Crystals of space group Fddd that contain carbon: formation energy, lattice parameter a and lattice parameter b

Here we compare 7 crystals of space group Fddd that contain carbon by their formation energy, lattice parameter a and lattice parameter b. Every value comes from a PBE calculation in VASP.

```
crystal,formation energy (eV/atom),a (Å),b (Å)
ScCr2C2,-0.257,6.493,8.169
DyMn2C2,-0.290,6.191,8.348
PrMn2C2,-0.176,6.165,8.571
TmFe2C2,-0.286,5.938,8.328
ErFe2C2,-0.284,5.930,8.352
PrCo2C2,-0.095,5.889,8.905
PrNi2C2,0.051,5.881,9.014
```

The largest lattice parameter a belongs to ScCr2C2 (6.493 Å) and the smallest to PrNi2C2 (5.881 Å). Where the lattice parameter a is larger, the lattice parameter b tends to be smaller. The trend does not hold for DyMn2C2 and TmFe2C2. The lattice parameter a of DyMn2C2 (6.191 Å) exceeds that of TmFe2C2 (5.938 Å), while the lattice parameter b of DyMn2C2 (8.348 Å) is larger than the 8.328 Å of TmFe2C2.